# Maximum atomic spin moment and work function in a set of films that contain molybdenum

This entry holds the maximum atomic spin moment and work function of 7 films that contain molybdenum, as calculated with LDA in SIESTA. The structures used here come from earlier relaxations with PBEsol.

| crystal | crystal structure | film | max. spin moment of an atom (μB) | work function (eV) |
|---|---|---|---|---|
| GaMo4S8(001) | F-43m | 4.8 Å | 0.0 | 4.890 |
| FeCoMoB4(001) | – | 12 Å, Fe at the surface | 1.4 | 4.830 |
| CoMoSi(110) | half-Heusler | 5.8 Å | 0.0 | 4.767 |
| Fe2MoB4(001) | Immm | 6.3 Å | 1.4 | 4.753 |
| MnCoMoB4(001) | – | 12 Å, Mn at the surface | 0.8 | 4.690 |
| Co2NiMo2(110) | I4/mmm | 7.4 Å | 1.0 | 4.418 |
| Li2VMoO4(010) | C2/m | 4.1 Å | 0.5 | 3.237 |

Sorting by work function does not bring the maximum atomic spin moments into any recognisable order. Although FeCoMoB4(001) and CoMoSi(110) share nearly the same work function (4.830 eV, 4.767 eV), they differ clearly in maximum atomic spin moment (1.4 μB, 0.0 μB).